**Calculated maximum shift of a host atom, defect formation energy and gap between filled and empty levels of point defects in crystals that contain hafnium**

The following table gives calculated values for the maximum shift of a host atom, defect formation energy and gap between filled and empty levels of 11 point defects in crystals that contain hafnium. The calculations were carried out in VASP 6.6.1 with r2SCAN.

```
crystal,crystal structure,defect,max. shift of a host atom (Å),defect formation energy (eV),gap between filled and empty levels (eV)
Zr3HfO8,I-42m,"Zr vacancy (8-fold site), cell of 23 atoms",0.26,18.6,0.00
HfTi3O8,C222,"Xe interstitial, cell of 37 atoms",1.49,8.4,2.76
HfO2,Pca2_1,"O interstitial, cell of 25 atoms",0.68,7.7,4.12
HfGe2SnO8,Cmm2,"O vacancy (site 2 of 4), cell of 23 atoms",0.54,5.0,1.55
Ba3HfSn2O9,P4/mmm,"O vacancy (site 4 of 4), cell of 29 atoms",0.08,4.7,0.09
HfWO5,C2/m,"Xe interstitial, cell of 29 atoms",0.39,3.4,1.87
Hf3N4,I-43d,"H interstitial, cell of 29 atoms",0.16,2.5,0.00
Hf2AlPt2Sb,I-42d,"Sb-on-Al antisite, cell of 24 atoms",0.08,2.2,0.00
Hf2Sn2TeS7,Cm,"Te interstitial, cell of 25 atoms",0.17,1.6,0.00
HfTiS4,Pc,"Ti-on-Hf antisite, cell of 24 atoms",0.10,1.1,0.56
Zr2HfS6,P-3m1,"Zr-on-Hf antisite, cell of 36 atoms",0.03,-0.2,0.18
```

When we compare maximum shift of a host atom and defect formation energy, we find that the two tend to rise together: a larger maximum shift of a host atom mostly goes with a higher defect formation energy. The tendency does not hold for every pair. Compare the Te interstitial in Hf2Sn2TeS7 and the O vacancy in Ba3HfSn2O9: the Te interstitial in Hf2Sn2TeS7 has the larger maximum shift of a host atom (0.17 Å against 0.08 Å), while its defect formation energy is lower (1.6 eV against 4.7 eV). If we separate the 6 crystals that contain oxygen from the rest, we find an average maximum shift of a host atom of 0.57 Å for this group and 0.11 Å for the remaining crystals. We treat only neutral defects, and we compute their energies for atoms exchanged with the pure elements.